We run VASP 6.6.1 with PBE+D3(BJ) on 8 crystals that contain iodine and report their calculated elastic constant C33 and minimum optical phonon frequency in the table.

| crystal | structure | C33 (GPa) | min. optical phonon at Γ (cm⁻¹) |
|---|---|---|---|
| Bi2Te2ICl | P3m1 | 26 | 20.0 |
| Sc2Te2ICl | P3m1 | 30 | 24.6 |
| Cd2I3Cl | R-3m | 20 | 37.3 |
| InSbI3Cl3 | P3 | 15 | 48.6 |
| BiIO | P4/nmm | 31 | 51.7 |
| Be2AsI | P3m1 | 42 | 52.0 |
| Zn2IN | P3m1 | 65 | 60.8 |
| AgIO4 | I-42m | 42 | 74.1 |

Of all entries, AgIO4 has the highest minimum optical phonon frequency, at 74.1 cm⁻¹, and Bi2Te2ICl has the lowest, at 20.0 cm⁻¹. A higher minimum optical phonon frequency tends to go with a higher elastic constant C33 in this set. An exception is InSbI3Cl3, whose minimum optical phonon frequency of 48.6 cm⁻¹ is higher than that of Bi2Te2ICl (20.0 cm⁻¹), while its elastic constant C33, 15 GPa, is lower than that of Bi2Te2ICl, 26 GPa. Splitting the table, we find a mean minimum optical phonon frequency of 32.6 cm⁻¹ for the 4 crystals that contain chlorine and of 59.6 cm⁻¹ for all others.